Values of lattice parameter a and density in crystals of space group P-6m2 that contain iodine

Using VASP 6.6.1 and LDA, we obtained the lattice parameter a and density of 7 crystals of space group P-6m2 that contain iodine, listed in the table that follows. Unlike the calculated values, the mean atomic mass comes from the formula rather than from the calculations. The densities here are likely slightly too high, since LDA usually gives volumes a little smaller than measured.

| crystal | a (Å) | mean atomic mass (u) | density (g/cm³) |
|---|---|---|---|
| WPI | 3.32 | 113.90 | 9.80 |
| NbPI | 3.45 | 83.59 | 6.47 |
| Cd2IBr3 | 4.67 | 98.57 | 4.79 |
| CsBa2PI2 | 4.57 | 115.39 | 4.73 |
| Mg2IBr3 | 4.53 | 69.20 | 3.69 |
| Sr2IBr3 | 5.14 | 90.31 | 3.30 |
| Ca2IBr3 | 4.88 | 74.46 | 3.19 |

As a rule, though not a strict one, the lattice parameter a decreases as the density increases. One exception is given by Cd2IBr3 and Mg2IBr3: the density is higher for Cd2IBr3 (4.79 g/cm³) than for Mg2IBr3 (3.69 g/cm³), while the lattice parameter a is larger for Cd2IBr3 (4.67 Å) than for Mg2IBr3 (4.53 Å). Splitting the table, we find a mean lattice parameter a of 4.80 Å for the 4 crystals that contain bromine and of 3.78 Å for all others.